For this table we took 11 crystals that contain boron and ran HSE06 calculations in PySCF 2.15.1 to get their band gaps. Before any of this, the crystal structures had been relaxed with rev-vdW-DF2. Mean atomic mass was taken straight from the formula rather than from the calculations.

| crystal | mean atomic mass (u) | band gap (eV) |
|---|---|---|
| BP (P-6m2) | 20.89 | 1.0 |
| AlBSb2 (Pmma) | 70.33 | 0.0 |
| BAs (P-6m2) | 42.87 | 0.8 |
| BP (wurtzite) | 20.89 | 1.9 |
| BN (P-6m2) | 12.41 | 5.7 |
| B2AsN (P-6m2) | 27.64 | 0.6 |
| AlBN2 (P-6m2) | 16.45 | 3.5 |
| BN (P6_3/mmc) | 12.41 | 4.8 |
| BSb (Fmm2) | 66.28 | 0.0 |
| BN (zinc blende) | 12.41 | 5.9 |
| B2SbN (P-6m2) | 39.35 | 0.0 |

Going down the group in the series BN (P-6m2) 5.7 eV, BP (P-6m2) 1.0 eV, BAs 0.8 eV, the band gap fell at every step. On the whole, mean atomic mass and band gap pulled in opposite directions here. Where the mean atomic mass was higher, the band gap was mostly smaller. BAs and B2AsN were among the cases that broke the trend. With 42.87 u, BAs had a mean atomic mass that was higher than the 27.64 u of B2AsN, and still its band gap of 0.8 eV was larger than the 0.6 eV of B2AsN. When we split the table, the 3 crystals that contain antimony averaged a band gap of 0.0 eV and the rest one of 3.0 eV.